**Log entry, point defects in crystals that contain ruthenium: outward shift of the neighbours and defect formation energy**

Below are calculated outward shift of the neighbours and defect formation energy for 9 point defects in crystals that contain ruthenium. The method throughout is PET-MAD-S 1.6, and the code is UPET 0.3.1.

\begin{tabular}{lrrrr}
\hline
crystal & crystal structure & defect & mean outward shift of neighbours (Å) & defect formation energy (eV) \\
\hline
Al4RuOs & C2/m & Ru-on-Os antisite, cell of 36 atoms & -0.002 & -0.426 \\
IrRu & P4/mmm & Ru-on-Ir antisite, cell of 32 atoms & -0.011 & 0.151 \\
Ru6WMo & Amm2 & Ru-on-W antisite, −4.5\% biaxial strain in the (11-20) plane, cell of 32 atoms & -0.013 & 0.400 \\
Al2Cu3Ru3 & R-3m & Cu vacancy (next to 2 Cu and 6 Ru), cell of 31 atoms & -0.099 & 1.142 \\
Al4Ir2Ru2Mo & P3m1 & Ru-on-Ir antisite (next to 7 Al and 1 Ru), cell of 36 atoms & -0.020 & 1.272 \\
Al4CuRu & P4/mmm & Cu-on-Ru antisite, cell of 24 atoms & -0.002 & 1.687 \\
Ti2TaRu3 & P4/mmm & Ru-on-Ti antisite, cell of 24 atoms & 0.067 & 2.369 \\
Nb3Ru & P4/mmm & Ru vacancy, cell of 31 atoms & -0.041 & 3.093 \\
Ti5NbRu6 & I4/mmm & Ti vacancy (site 1 of 3), cell of 23 atoms & 0.025 & 3.559 \\
\hline
\end{tabular}

The defect formation energy ranges from -0.426 eV for the Ru-on-Os antisite in Al4RuOs up to 3.559 eV for the Ti vacancy in Ti5NbRu6. In this table, the outward shift of the neighbours and the defect formation energy show no clear relation to each other. Keep in mind that the defects are neutral and that their energies assume atoms are exchanged with the pure elements.